Calculations with MACE-MPA-0+D3(BJ) in MACE give the maximum shift of a host atom, defect formation energy and outward shift of the neighbours of the 15 gallium vacancies collected in the table.

| crystal | crystal structure | defect | max. shift of a host atom (Å) | defect formation energy (eV) | mean outward shift of neighbours (Å) |
|---|---|---|---|---|---|
| GaInP2 | Cm | Ga vacancy (site 1 of 3), cell of 35 atoms | 0.15 | 2.8 | −0.1 |
| AlGaS3 | R3c | Ga vacancy, cell of 39 atoms | 0.15 | 3.2 | 0.0 |
| AlGaO3 | R-3 | Ga vacancy, cell of 39 atoms | 0.17 | 9.4 | 0.1 |
| GaInO3 | R-3 | Ga vacancy, cell of 39 atoms | 0.19 | 9.0 | 0.2 |
| AlGa3O6 | R3 | Ga vacancy (site 2 of 3), cell of 39 atoms | 0.21 | 9.5 | 0.1 |
| Ga4InP5 | Imm2 | Ga vacancy (site 1 of 2), cell of 29 atoms | 0.22 | 2.8 | −0.2 |
| Al2GaN3 | Cm | Ga vacancy (site 2 of 2), cell of 35 atoms | 0.22 | 6.8 | 0.1 |
| Al2Ga2BP5 | R3m | Ga vacancy (site 1 of 2), cell of 29 atoms | 0.28 | 2.8 | −0.3 |
| AlGa2InO6 | R3 | Ga vacancy (site 2 of 2), cell of 39 atoms | 0.32 | 8.6 | 0.2 |
| Ga2InAs3 | P3m1 | Ga vacancy (site 1 of 4), cell of 35 atoms | 0.36 | 2.8 | −0.2 |
| AgGaS2 | I-42d | Ga vacancy, cell of 31 atoms | 0.37 | 4.2 | −0.2 |
| Ga5As3N2 | Imm2 | Ga vacancy (next to 4 As), cell of 29 atoms | 0.55 | 1.6 | −0.3 |
| GaIn3As3P | R3m | Ga vacancy, cell of 31 atoms | 0.56 | 2.4 | −0.2 |
| Ga3InSe4 | P3m1 | Ga vacancy (site 2 of 3), cell of 31 atoms | 1.21 | 2.0 | −0.6 |
| Ga3InSe3S | P3m1 | Ga vacancy (next to 1 Ga and 3 Se), cell of 31 atoms | 1.27 | 2.5 | −0.3 |

As a rule, though not always, the crystals whose maximum shift of a host atom is larger are those whose outward shift of the neighbours is smaller. Compare the Ga vacancy in AlGa2InO6 with the Ga vacancy in GaInP2. The maximum shift of a host atom of the Ga vacancy in AlGa2InO6 is 0.32 Å, that of the Ga vacancy in GaInP2 0.15 Å, and yet the outward shift of the neighbours of the Ga vacancy in AlGa2InO6 (0.2 Å) is larger than that of the Ga vacancy in GaInP2 (−0.1 Å). Another counter-example is provided by the Ga vacancy in GaIn3As3P and the Ga vacancy in Al2Ga2BP5. Of the two, the Ga vacancy in GaIn3As3P has the larger maximum shift of a host atom (0.56 Å against 0.28 Å), but its outward shift of the neighbours (−0.2 Å) is larger than that of the Ga vacancy in Al2Ga2BP5 (−0.3 Å). Dividing the table into the 6 crystals that contain aluminium and those that do not gives mean maximum shift of a host atom values of 0.23 Å and 0.54 Å respectively. All defects considered here are neutral. Their energies are given for atoms exchanged with the pure elements.